We calculated the minimum direct gaps of 16 crystals that contain oxygen with HSE06@PBE as implemented in GPAW 26.7.0, and the table that follows reports the values obtained. The structures used here were not relaxed in the present calculations but had previously been relaxed with r2SCAN+D3(BJ). No calculation was needed for the mean atomic mass, which is obtained directly from the chemical formula.

| crystal | structure | minimum direct gap (eV) | mean atomic mass (u) |
|---|---|---|---|
| NbCl3O | P-42_1m | 4.584 | 43 |
| ZnSnO2 | P4mm | 2.587 | 54 |
| P2O3 | Fd-3m | 5.524 | 22 |
| SnO2 | CdI2 type | 3.590 | 50 |
| Sb2S2O | C2/m | 1.919 | 65 |
| PtO2 | CdI2 type | 3.438 | 76 |
| PbO | P4/nmm | 3.237 | 112 |
| H2SO4 | P2_12_12_1 | 8.553 | 14 |
| Bi2O3 | Fd-3m | 4.066 | 93 |
| NbCl3O | P4_2/mnm | 4.122 | 43 |
| ZnCdSn2O4 | Imm2 | 1.500 | 60 |
| Hg2MoO4 | P2_1/c | 2.912 | 80 |
| RuO4 | C2/c | 3.773 | 33 |
| Bi2BrClO2 | P4mm | 3.662 | 94 |
| As2O3 | Fdd2 | 4.584 | 40 |
| As2O3 | Fd-3m | 5.484 | 40 |

The calculated minimum direct gap reaches its largest value for H2SO4, namely 8.553 eV, and its smallest for ZnCdSn2O4, namely 1.500 eV. As a rule, though not without exceptions, the crystals with a higher mean atomic mass are those with a smaller minimum direct gap. One pair that departs from this trend is Bi2O3 and ZnSnO2. Although the mean atomic mass of Bi2O3 is higher (93 u compared with 54 u), its minimum direct gap of 4.066 eV is larger than the 2.587 eV found for ZnSnO2. Another exception is found when Bi2BrClO2 is compared with ZnCdSn2O4. With 94 u against 60 u, Bi2BrClO2 has the higher mean atomic mass of the two, yet its minimum direct gap is larger, namely 3.662 eV as opposed to 1.500 eV for ZnCdSn2O4. Averaged over the 3 crystals that contain tin, the minimum direct gap comes to 2.559 eV, compared with 4.297 eV for the others.